Calculated elastic constant C12, shear modulus and elastic constant C11 of crystals of three elements

The table covers 12 crystals of three elements. Its columns give the elastic constant C12, shear modulus and elastic constant C11. Every value comes from a calculation with vdW-DF in SIESTA 5.4.2.

| crystal | C12 (GPa) | shear modulus (GPa) | C11 (GPa) |
|---|---|---|---|
| HfNbC2 (P4/mmm) | 154.13 | 190 | 499.42 |
| ZrNbC2 (P4/mmm) | 150.11 | 181 | 471.18 |
| PbTiO3 (cubic perovskite) | 115.84 | 89 | 263.90 |
| ZnSiN2 (R3m) | 99.73 | 86 | 294.77 |
| HfPbO3 (cubic perovskite) | 88.03 | 84 | 285.99 |
| SnPbO3 (cubic perovskite) | 73.74 | 78 | 242.64 |
| PbZrO3 (cubic perovskite) | 82.21 | 76 | 274.96 |
| Al2PN (P3m1) | 61.62 | 61 | 176.30 |
| TaCdO3 (cubic perovskite) | 107.21 | 60 | 348.50 |
| LiIn2Ir (Heusler) | 80.51 | 31 | 105.32 |
| LaZnAg (P-6m2) | 42.60 | 21 | 91.40 |
| LiLaAg (P-6m2) | 33.69 | 13 | 55.61 |

The elastic constant C12 is highest for HfNbC2 and lowest for LiLaAg. The values are 154.13 GPa and 33.69 GPa. The elastic constant C12 tends to follow the elastic constant C11. It is mostly higher where the elastic constant C11 is higher. Check ZnSiN2 and PbTiO3 for yourself. ZnSiN2 has the higher elastic constant C11 (294.77 GPa, against 263.90 GPa for PbTiO3), yet its elastic constant C12 (99.73 GPa) is lower than that of PbTiO3 (115.84 GPa).